The following entries cover 15 crystals that contain indium. Their volume per atom and formation energy are calculated values, obtained with PBEsol in VASP 6.6.1. The mean atomic mass is not a calculated result but follows directly from the formula.

```
crystal      structure  volume per atom (Å³)  mean atomic mass (u)  formation energy (eV/atom)
InHgPt            P3m1                 21.67                   170                     -0.2263
La2In8Rh        P4/mmm                 24.41                   118                     -0.5069
AlGa2In3Sb6       P3m1                 31.72                   103                     -0.0722
AlGa4In2Sb7       Imm2                 30.39                    99                     -0.0861
GaIn5SbAs5          Cm                 28.29                    95                     -0.1613
In4SbAsN2         Pmm2                 22.27                    85                      0.1748
In2Ni2Cu          P3m1                 15.62                    82                     -0.0722
Al5InSb2As4       C222                 25.78                    66                     -0.2644
GaInP2              Pm                 22.64                    62                     -0.2769
In2O3          P-42_1c                 15.33                    56                     -1.4694
YZr2InN4          Cmmm                 12.54                    55                     -1.3186
Ga2InN3         Cmc2_1                 12.58                    49                     -0.4172
LiInO           P4/mmm                 13.21                    46                     -1.1776
V4InC3        P6_3/mmc                 10.78                    44                     -0.5222
InFeO3            R-3c                 10.18                    44                     -1.3546
```

There is a general tendency for the mean atomic mass to be higher in crystals with a larger volume per atom. Compared with InHgPt, GaIn5SbAs5 has the larger volume per atom (28.29 Å³ against 21.67 Å³) and yet the lower mean atomic mass (95 u against 170 u). A further exception is found in AlGa4In2Sb7 and La2In8Rh. Although the volume per atom of AlGa4In2Sb7 is larger, at 30.39 Å³ compared with 24.41 Å³, its mean atomic mass (99 u) is lower than that of La2In8Rh (118 u). Crystals that contain aluminium, 3 in number, show a mean volume per atom of 29.30 Å³, compared with 17.46 Å³ for the rest. In this table the largest volume per atom belongs to AlGa2In3Sb6 (31.72 Å³) and the smallest to InFeO3 (10.18 Å³).

It should be borne in mind that calculations of this sort cannot establish whether all of these crystals can be made. Some exist only on paper.